The following table contains the band gaps of 16 crystals that contain oxygen. These values were obtained by calculation with PBEsol, run in SIESTA 5.4.2. Relaxation of the crystal structures had been carried out beforehand with r2SCAN. The mean atomic mass did not come from the calculations. It was obtained directly from the formula of each crystal.

| crystal | structure | band gap (eV) | mean atomic mass (u) |
|---|---|---|---|
| Lu4S5O | C2 | 2.15 | 87.6 |
| Ba2LaTaO6 | Fm-3m | 3.38 | 69.1 |
| WMoS3O | P1 | 0.00 | 65.3 |
| La2O3 | Ia-3 | 3.48 | 65.2 |
| SrCaHf2O6 | P4mm | 3.54 | 58.1 |
| BaHfFe2O6 | P4/mmm | 0.00 | 52.4 |
| BaSrRu2O6 | P4/mmm | 0.00 | 52.3 |
| HfTi2WO8 | Imm2 | 0.00 | 48.8 |
| HfTiO4 | P2_12_12 | 2.67 | 48.4 |
| ReMoO6 | P4/nmm | 0.00 | 47.3 |
| Ca3HfSnO7 | I4mm | 2.94 | 44.1 |
| NaTi2BiO6 | R3 | 2.76 | 42.4 |
| BaAl2SnO6 | P4/mmm | 0.00 | 40.6 |
| Sr3Sc2TiO9 | P-3m1 | 0.00 | 36.3 |
| ZrSiGe2O8 | Cmmm | 1.95 | 32.7 |
| Mg4SiSnO8 | P3m1 | 3.01 | 26.6 |

The values did not reveal any clear connection between the band gap and the mean atomic mass.